Distance to the site's neighbours, change in volume per atom and density of states near the Fermi level across point defects in crystals that contain nitrogen

The table below lists the distance to the site's neighbours, change in volume per atom and density of states near the Fermi level of 12 point defects in crystals that contain nitrogen, calculated with PBEsol in the unnamed code.

```
crystal,crystal structure,defect,mean distance to neighbours (Å),change in volume (%),DOS within 0.4 eV of the Fermi level (states/eV per atom)
TiN,rock salt,"Gd-doped, cell of 32 atoms",2.2399,3.50,0.39
MoN,P6_3/mmc,"Ce-doped, cell of 32 atoms",2.3393,2.93,0.42
ZrTiN2,C2,"Sn-doped, cell of 32 atoms",2.1783,2.04,0.40
HfN,rock salt,"Gd-doped, cell of 32 atoms",2.3363,1.47,0.30
Hf3TiN4,C2/m,"B-doped, cell of 48 atoms",2.2152,0.76,0.34
ZrN,rock salt,"Ca-doped, cell of 54 atoms",2.3412,0.47,0.29
Hf2TiN3,P2_1/m,"O-doped, cell of 24 atoms",2.2863,0.13,0.36
Ta2CN,Cmc2_1,"O-doped, cell of 32 atoms",2.2649,0.07,0.47
Al3AsN2,I-4m2,"20% Se, −0.75% biaxial strain in the (001) plane",2.3964,0.06,0.11
NbN,WC type,12.5% Mo,2.1921,-0.99,0.17
ZrHfN2,P-6m2,"W-doped, cell of 36 atoms",2.1941,-1.09,0.27
Ga2In2AsN3,R3m,"Zn-doped, cell of 32 atoms",2.0688,-2.20,0.07
```

No crystal here exceeds O-doped Ta2CN in density of states near the Fermi level, and none falls below Zn-doped Ga2In2AsN3, whose value of 0.07 states/eV per atom compares with 0.47 states/eV per atom for O-doped Ta2CN. Sorting the table by change in volume per atom shows the density of states near the Fermi level changing in the same direction in most cases, if not in all. Compare Gd-doped HfN with O-doped Ta2CN. The former has the larger change in volume per atom, 1.47 % against 0.07 %, but its density of states near the Fermi level is lower, 0.30 states/eV per atom against 0.47 states/eV per atom. Averaged over the 4 crystals that contain titanium, the density of states near the Fermi level is 0.37 states/eV per atom, against 0.26 states/eV per atom for the rest.